### Results: outward shift of the neighbours, density of states near the Fermi level and maximum shift of a host atom of point defects in crystals that contain gold

Listed below are 10 point defects in crystals that contain gold and their outward shift of the neighbours, density of states near the Fermi level and maximum shift of a host atom, each computed in Quantum ESPRESSO with PBE.

```
crystal,crystal structure,defect,mean outward shift of neighbours (Å),DOS within 0.4 eV of the Fermi level (states/eV per atom),max. shift of a host atom (Å)
SrAuSi3,I4mm,"Si vacancy (5-fold site), cell of 24 atoms",0.17,0.28,0.248
Sr2AgAuP2,P-6m2,"P-on-Au antisite, cell of 24 atoms",0.12,0.17,0.156
MgAu,CsCl type,"Mg-on-Au antisite, cell of 32 atoms",0.11,0.30,0.157
MnAuSn,half-Heusler,"Sn-on-Mn antisite, cell of 24 atoms",0.05,0.33,0.073
LaAu2,Imma,"La vacancy, cell of 23 atoms",0.01,0.67,0.209
LiZn2Au,Heusler,"Au-on-Li antisite, cell of 32 atoms",0.00,0.27,0.071
LaAl3Au,I4mm,"La vacancy, cell of 24 atoms",-0.01,0.39,0.102
Au2Bi,cubic Laves,"Au-on-Bi antisite, cell of 24 atoms",-0.05,0.31,0.120
Au5Sn,R32,"Au vacancy (next to 9 Au and 3 Sn), cell of 23 atoms",-0.06,0.30,0.105
Li2AuGe,F-43m,"Li vacancy (next to 4 Ge and 4 Li), cell of 31 atoms",-0.15,0.27,0.238
```

The smallest outward shift of the neighbours was calculated for the Li vacancy in Li2AuGe, -0.15 Å, whereas the Si vacancy in SrAuSi3 reaches the largest outward shift of the neighbours in the set, 0.17 Å. Within this set, the maximum shift of a host atom cannot be inferred from the outward shift of the neighbours in any clear way.